Calculations with HSE06, performed in VASP 6.6.1, yield the minimum direct gap, ionisation energy and electron affinity of the 15 films that contain nitrogen listed below. All calculations use structures relaxed beforehand with r2SCAN.

| crystal | crystal structure | film | minimum direct gap (eV) | ionisation energy (eV) | electron affinity (eV) |
|---|---|---|---|---|---|
| Li5NCl2(11-20) | R-3m | 3.6 Å | 2.1 | 3.76 | 1.706 |
| YSc4N5(100) | I4/m | 3.6 Å | 1.9 | 4.06 | 2.164 |
| ScInN2(110) | P4/mmm | 4.6 Å | 1.4 | 4.14 | 3.455 |
| LuScAlN3(010) | Imm2 | 9.0 Å | 1.8 | 4.18 | 2.357 |
| ZnMoN2(11-20) | P6_3/mmc | 5.8 Å | 0.9 | 4.24 | 3.441 |
| YSc2AlInN5(010) | Imm2 | 9.2 Å | 2.1 | 4.40 | 2.339 |
| ScAl5N6(010) | C2/m | 8.8 Å | 1.9 | 5.45 | 3.561 |
| CdSiSbN(11-20) | P3m1 | 3.9 Å | 2.6 | 5.46 | 3.024 |
| ScAlIn2N4(010) | Cm | 8.5 Å | 2.2 | 5.46 | 3.279 |
| InN(10-10) | wurtzite | 9.2 Å | 1.0 | 5.66 | 4.662 |
| Al2PN(11-20) | R3m | 6.9 Å | 2.2 | 5.75 | 3.509 |
| Al2In2P3N(11-20) | P3m1 | 7.7 Å | 1.9 | 5.85 | 3.916 |
| ZnGeN2(11-20) | R3m | 9.6 Å | 1.4 | 6.00 | 4.635 |
| Sn3N4(0001) | P6_3/m | 5.2 Å | 1.0 | 6.33 | 5.508 |
| Si2GeN4(010) | P2_1/m | 4.4 Å | 1.9 | 6.62 | 4.825 |

Crystals with a higher ionisation energy tend to have a larger electron affinity as well. Of YSc2AlInN5(010) and ScInN2(110), it is YSc2AlInN5(010) that has the higher ionisation energy (4.40 eV, against 4.14 eV for ScInN2(110)). Its electron affinity, however, is smaller: 2.339 eV against 3.455 eV. The mean ionisation energy is 4.62 eV over the 6 crystals that contain scandium and 5.52 eV over the remaining ones. The ionisation energy ranges from 3.76 eV for Li5NCl2(11-20) to 6.62 eV for Si2GeN4(010).